# Computed mean nearest-neighbour distance, band gap, work function and surface energy for films that contain antimony

For 7 films that contain antimony, I ran PBE calculations in GPAW and collected the mean nearest-neighbour distance, band gap, work function and surface energy in the table below.

```
crystal       crystal structure    film  mean nearest-neighbour distance (Å)  band gap (eV)  work function (eV)  surface energy (J/m²)
LuZrSb(100)              I4/mmm   8.5 Å                               3.0455          0.000               3.740                  1.291
BSb(110)            zinc blende   5.6 Å                               2.2486          0.000               5.092                  1.219
MnNiSb(110)        half-Heusler   8.3 Å                               2.4919          0.000               4.377                  1.196
Cu2Sb(100)               P4/nmm  10.1 Å                               2.5710          0.000               4.540                  0.749
ScSb(001)             rock salt  14.7 Å                               2.8987          0.000               4.289                  0.532
GaSb(100)                 I-4m2  13.9 Å                               2.8399          0.000               4.199                  0.332
Ga3SbS4(100)             I4/mmm  11.0 Å                               2.5683          0.000               4.186                  0.144
```

The surface energy ranges from 0.144 J/m² for Ga3SbS4(100) up to 1.291 J/m² for LuZrSb(100). The work function does not follow the surface energy in any clear way across these crystals.